The table below gives maximum shift of a host atom and gap between filled and empty levels for 10 tellurium vacancies in crystals that contain tellurium. All values were obtained from LDA calculations carried out in SIESTA 5.4.2.

```
crystal      crystal structure                                                                 defect  max. shift of a host atom (Å)  gap between filled and empty levels (eV)
MgTe                      Imm2  Te vacancy, +0.5% biaxial strain in the (110) plane, cell of 31 atoms                           0.47                                     1.891
Zn5CdTe3S3                P3m1                            Te vacancy (next to 4 Zn), cell of 35 atoms                           0.72                                     0.000
MoTeSe                   P-6m2                                           Te vacancy, cell of 23 atoms                           0.15                                     0.137
MoTe2                 P6_3/mmc                                           Te vacancy, cell of 23 atoms                           0.12                                     0.074
SnBiSbTe4                  R3m                            Te vacancy (next to 3 Sb), cell of 27 atoms                           0.15                                     0.131
Te                      P3_121                                           Te vacancy, cell of 26 atoms                           0.20                                     0.000
BiSbTe3                   R-3m                            Te vacancy (next to 6 Sb), cell of 29 atoms                           0.11                                     0.041
AsPTe3                       –                      Te vacancy (next to 3 P), sheet, cell of 29 atoms                           0.25                                     0.157
Mg3Cd3Te2S4                 Pm                             Te vacancy (site 1 of 2), cell of 47 atoms                           0.81                                     1.278
GaTlGe2Te2                 R3m                            Te vacancy (next to 3 Tl), cell of 23 atoms                           0.99                                     0.000
```

Among these crystals, the Te vacancy in GaTlGe2Te2 has the largest maximum shift of a host atom, 0.99 Å, and the Te vacancy in BiSbTe3 the smallest, 0.11 Å. For these crystals, knowing the gap between filled and empty levels says little about the maximum shift of a host atom.